## Density of states near the Fermi level, surface energy, work function and mean nearest-neighbour distance of films that contain nitrogen

The table lists the calculated density of states near the Fermi level, surface energy, work function and mean nearest-neighbour distance of 10 films that contain nitrogen, obtained with r2SCAN in VASP.

```
crystal          crystal structure    film  DOS within 0.2 eV of the Fermi level (states/eV per atom)  surface energy (J/m²)  work function (eV)  mean nearest-neighbour distance (Å)
BaN2(010)                     C2/c   6.5 Å                                                        0.6                   0.64                 1.8                               1.6979
Zr2HfTi3N6(100)               C2/m   9.3 Å                                                        0.4                   2.62                 2.6                               2.0945
Ti5VN6(100)                   C2/m  12.6 Å                                                        0.4                   1.29                 2.9                               2.0528
Zr2CN(11-20)                  R-3m   6.5 Å                                                        0.5                   3.14                 3.1                               2.1555
ZrTi2N3(001)                  Immm  18.4 Å                                                        0.4                   3.05                 3.2                               2.1182
Ti3MoN2(010)                  Imm2   6.2 Å                                                        0.8                   1.99                 3.5                               2.0138
Ti3CN2(100)                   C2/m  13.5 Å                                                        0.3                   3.49                 3.5                               2.0640
TaNbN2(010)                   Pmm2   4.4 Å                                                        0.9                   3.36                 4.1                               2.1098
NbN(11-20)                 WC type  10.3 Å                                                        0.4                   3.19                 4.1                               2.1665
TiMoN2(10-10)                P-3m1   9.8 Å                                                        0.4                   2.02                 4.2                               2.0809
```

The largest mean nearest-neighbour distance, 2.1665 Å, belongs to NbN(11-20), the smallest, 1.6979 Å, to BaN2(010). In most cases the surface energy is higher where the mean nearest-neighbour distance is larger. ZrTi2N3(001) departs from this: its mean nearest-neighbour distance is larger than that of Ti3CN2(100) (2.1182 Å against 2.0640 Å), yet its surface energy is lower (3.05 J/m² against 3.49 J/m²). The mean nearest-neighbour distance of Ti5VN6(100) (2.0528 Å) is close to that of Ti3CN2(100) (2.0640 Å), while the surface energy is 1.29 J/m² and 3.49 J/m² respectively.